## Band gap and mean nearest-neighbour distance of films that contain selenium

Calculated band gap and mean nearest-neighbour distance of 6 films that contain selenium are given below. Method: PBEsol. Program: unnamed code.

| crystal | crystal structure | film | band gap (eV) | mean nearest-neighbour distance (Å) |
|---|---|---|---|---|
| BaSe(110) | rock salt | 9.3 Å | 1.9 | 3.1240 |
| SnPb4Se5(11-20) | R-3m | 6.4 Å | 0.0 | 2.8114 |
| HfGeSe(100) | P4/nmm | 3.7 Å | 0.0 | 2.5660 |
| NaCrSe2(11-20) | R-3m | 7.4 Å | 0.0 | 2.5447 |
| Mn3Te2Se4(001) | – | 9 Å, Te at the surface | 0.0 | 2.4554 |
| TaNbSe8(110) | P422 | 8.3 Å | 0.0 | 2.4496 |

In most cases, the larger the band gap, the larger the mean nearest-neighbour distance. Mean nearest-neighbour distance ranges from 2.4496 Å for TaNbSe8(110) to 3.1240 Å for BaSe(110).